Calculated density of states near the Fermi level and distance to the site's neighbours for point defects in crystals that contain carbon

This table holds calculated density of states near the Fermi level and distance to the site's neighbours for 10 point defects in crystals that contain carbon. The method was r2SCAN, run in the unnamed code.

```
crystal    crystal structure                      defect  DOS within 0.4 eV of the Fermi level (states/eV per atom)  mean distance to neighbours (Å)
Si3Ge3SnC               Pmm2                    16.7% Al                                                        0.1                            2.169
TiAlMo2C2           P6_3/mmc                       25% V                                                        0.4                            2.023
Si2Ge3C                 P3m1  Ga-doped, cell of 54 atoms                                                        0.1                            2.332
TaSi4C5                 P3m1  Bi-doped, cell of 40 atoms                                                        0.2                            2.396
TaC                rock salt  Ir-doped, cell of 32 atoms                                                        0.3                            2.227
Nb2C               CdI2 type  Zr-doped, cell of 27 atoms                                                        0.5                            2.278
Ta2GaC              P6_3/mmc  Ge-doped, cell of 32 atoms                                                        0.4                            2.950
Ti2C                    R-3m   N-doped, cell of 36 atoms                                                        0.7                            2.086
V2GaC               P6_3/mmc  Al-doped, cell of 32 atoms                                                        0.6                            2.807
VSiC2                   P3m1  Ga-doped, cell of 48 atoms                                                        0.4                            2.014
```

The distance to the site's neighbours says little about the density of states near the Fermi level here. The two do not follow each other in any clear way.